# Table of net spin moments per atom for crystals of three elements

Calculated quantities: net spin moments per atom. Set: 17 crystals of three elements. Method: r2SCAN. Program: the unnamed code. Atomic positions and cell parameters were taken from a preceding PBEsol relaxation. The column for mean atomic mass is derived from the composition alone.

```
crystal    structure  net moment per atom (μB)  mean atomic mass (u)
Fe5Pd4Pt      P4/mmm                      1.73                 90.00
FeCo2Ni         P3m1                      1.73                 58.10
FeCoPt2         Cmmm                      1.50                126.23
Co3Ni4Pd        P2/m                      1.11                 64.75
HoAgS2      I4_1/amd                      1.00                 84.23
Cr2CdS4       spinel                      0.86                 49.23
LaMnSi        P4/nmm                      0.62                 73.98
LuCrO3          Pnma                      0.60                 54.99
Co3Ag3Sb2       P4mm                      0.59                 92.99
TiMnO4        Pmn2_1                      0.50                 27.80
Rb6MnO4       P6_3mc                      0.45                 57.43
ZnNi2O4       I4_1/a                      0.29                 35.25
CrRu3Si4          R3                      0.25                 58.44
RbCuBr3         Pbcn                      0.20                 77.75
CoRu6Mo3        P3m1                      0.18                 95.32
RbFeH4        P4/mmm                      0.00                 24.22
RbFeBr4       P4/mmm                      0.00                 76.82
```

Sorting the entries by mean atomic mass does not produce any recognizable order in net spin moment per atom. For the subset of 4 crystals that contain rubidium, the average net spin moment per atom is 0.16 μB. The complementary subset averages 0.84 μB.